### Ionisation energy and band gap of films that contain lanthanum

For 8 films that contain lanthanum we calculated the ionisation energy and band gap with HSE06@PBE, using GPAW, and the results are collected in the following table. The geometries were not relaxed in this step, but earlier with PBEsol.

| crystal | crystal structure | film | ionisation energy (eV) | band gap (eV) |
|---|---|---|---|---|
| LaZnAgAs2(11-20) | P3m1 | 6.4 Å | 4.097 | 0.967 |
| LaAgSO(100) | P4/nmm | 8.1 Å | 4.732 | 2.278 |
| La2SO2(11-20) | P-3m1 | 8.0 Å | 4.894 | 3.769 |
| LaYO3(010) | C2/m | 5.7 Å | 4.986 | 3.795 |
| LaYS3(11-20) | P3m1 | 9.0 Å | 5.447 | 3.353 |
| LaSbO4(010) | Pbcn | 6.5 Å | 6.633 | 4.392 |
| LaAgF4(11-20) | R-3m | 6.2 Å | 7.080 | 4.713 |
| LaTaSi2O8(100) | I-4m2 | 6.9 Å | 8.422 | 5.088 |

LaTaSi2O8(100) has the largest band gap here, 5.088 eV, while LaZnAgAs2(11-20) has the smallest band gap, 0.967 eV. The ionisation energy and the band gap mostly rise together here.

The tendency does not hold everywhere. Compare LaYS3(11-20) and La2SO2(11-20): the ionisation energy is 5.447 eV for LaYS3(11-20) and 4.894 eV for La2SO2(11-20), while the band gap is 3.353 eV for LaYS3(11-20) and 3.769 eV for La2SO2(11-20), so the band gap of LaYS3(11-20) is smaller. If we split the table, the 3 crystals that contain silver come to a mean band gap of 2.653 eV, compared with 4.079 eV for the others.